The table lists 9 crystals that contain titanium. For each crystal it gives the effective hole mass and minimum optical phonon frequency. All values were calculated with PBE in CP2K.

| crystal | structure | hole mass (mₑ) | min. optical phonon at Γ (cm⁻¹) |
|---|---|---|---|
| Sr2TiPbO6 | P4/mmm | 1.3 | -284.4 |
| SrHfTiPbO6 | Pmmm | 0.5 | -263.0 |
| KScTi2O6 | I-42m | 1.1 | -198.0 |
| ScTi2TlS6 | Pmm2 | 0.7 | 32.6 |
| TiZnCu2Se4 | I-42m | 1.3 | 43.8 |
| Ba2HfTiO6 | Fm-3m | 1.1 | 72.4 |
| TiO2 | I4_1/amd | 1.5 | 108.3 |
| TiSi2C3 | I-4m2 | 0.7 | 216.5 |
| TiNiSi | half-Heusler | 1.1 | 296.7 |

Knowing the minimum optical phonon frequency does not help to predict the effective hole mass for these crystals. Consider the 5 crystals that contain oxygen. On average their minimum optical phonon frequency is -112.9 cm⁻¹. The other crystals average 147.4 cm⁻¹.

Negative entries in the phonon table are imaginary frequencies. Such a frequency shows that the crystal is not stable in the given structure.